For 11 crystals of space group Pmmm, the density, bulk modulus, minimum optical phonon frequency and Debye temperature were computed at the SevenNet-l3i5 level with SevenNet 0.13.0. The values are given in the table.

| crystal | density (g/cm³) | bulk modulus (GPa) | min. optical phonon at Γ (cm⁻¹) | elastic Debye temperature (K) |
|---|---|---|---|---|
| ZrTi2WO8 | 5.824 | 201.09 | −257 | 535 |
| Zr2HfSiO8 | 5.997 | 229.44 | −158 | 508 |
| FeCoAuPd | 12.188 | 187.14 | −103 | 294 |
| HfRu2W | 14.335 | 206.87 | −96 | 162 |
| CoCuRu2 | 10.682 | 236.49 | 30 | 360 |
| Sc2ZrAs2S2 | 4.345 | 88.11 | 49 | 371 |
| TiTaAl2 | 7.105 | 135.38 | 63 | 276 |
| GaCuAgPt | 12.102 | 143.91 | 67 | 216 |
| Al8Co3Ir5 | 10.910 | 214.85 | 68 | 383 |
| FeCoPd2 | 10.136 | 185.46 | 78 | 412 |
| Co3Ni7PdPt | 10.459 | 215.45 | 85 | 417 |

Of the crystals listed, HfRu2W had the highest density (14.335 g/cm³) and Sc2ZrAs2S2 the lowest (4.345 g/cm³). A higher Debye temperature was, as a rule, accompanied by a lower density. One deviation concerned Al8Co3Ir5 and TiTaAl2. Although Al8Co3Ir5 had the higher Debye temperature, with 383 K against 276 K, its density (10.910 g/cm³) was higher than that of TiTaAl2 (7.105 g/cm³). Co3Ni7PdPt and Sc2ZrAs2S2 formed a further exception: the Debye temperature of Co3Ni7PdPt was higher (417 K against 371 K), whereas its density was higher (10.459 g/cm³ against 4.345 g/cm³). The mean density was 5.389 g/cm³ among the 3 crystals that contain zirconium and 10.990 g/cm³ among the others. Imaginary phonon frequencies were listed as negative values in the table, and their presence showed that the structure was unstable in the form considered.